Overview of surface energy and maximum atomic spin moment in films with (010) faces

For 6 films with (010) faces, the table gives the surface energy and maximum atomic spin moment calculated with PBEsol in Quantum ESPRESSO.

```
crystal        crystal structure    film  surface energy (J/m²)  max. spin moment of an atom (μB)
FeCo(010)                   Cmme   4.0 Å                   2.58                               2.7
Li2MnO2F(010)                 Cc   8.7 Å                   1.18                               3.0
Na2MnCl4(010)               Pbam  11.7 Å                   0.26                               4.3
MnCd2S3(010)                Imm2   6.0 Å                   0.47                               4.0
Fe5Co(010)                  Cmmm  12.0 Å                   2.85                               2.6
Fe3Ni(010)                  Cmmm   7.8 Å                   2.60                               2.8
```

With 2.85 J/m², Fe5Co(010) has the highest surface energy listed, while Na2MnCl4(010) has the lowest at 0.26 J/m². The table shows a tendency for a larger maximum atomic spin moment to go along with a lower surface energy. Against the tendency, Fe3Ni(010) has a larger maximum atomic spin moment than FeCo(010) (2.8 μB against 2.7 μB) and still a surface energy that is higher, 2.60 J/m² against 2.58 J/m². Surface energy averages 2.68 J/m² among the 3 crystals that contain iron and 0.64 J/m² among the others.